**Calculated net spin moment per atom, volume per atom and formation energy for crystals of space group Cmm2 that contain oxygen**

Below, net spin moment per atom, volume per atom and formation energy for 6 crystals of space group Cmm2 that contain oxygen. All of it was calculated in VASP at the r2SCAN level.

| crystal | net moment per atom (μB) | volume per atom (Å³) | formation energy (eV/atom) |
|---|---|---|---|
| Zr2NbVO8 | 0.167 | 11.97 | -3.261 |
| Hf2TiNbO8 | 0.083 | 11.85 | -3.465 |
| Hf2NbVO8 | 0.167 | 11.76 | -3.353 |
| Ti2NbVO8 | 0.167 | 10.72 | -3.091 |
| HfTiV2O8 | 0.167 | 10.70 | -3.106 |
| Ti2VWO8 | 0.249 | 10.67 | -2.888 |

Zr2NbVO8 has the largest volume per atom in the table, 11.97 Å³, while Ti2VWO8 has the smallest, 10.67 Å³. Crystals with a larger volume per atom tend to have a lower formation energy, though not in every case. The trend fails for Zr2NbVO8 and Hf2TiNbO8. Zr2NbVO8 leads in volume per atom, 11.97 Å³ to 11.85 Å³, and yet its formation energy of -3.261 eV/atom is higher than the -3.465 eV/atom of Hf2TiNbO8.

One limit of these calculations is that they do not show whether the crystals can be made. Some of them are purely on paper.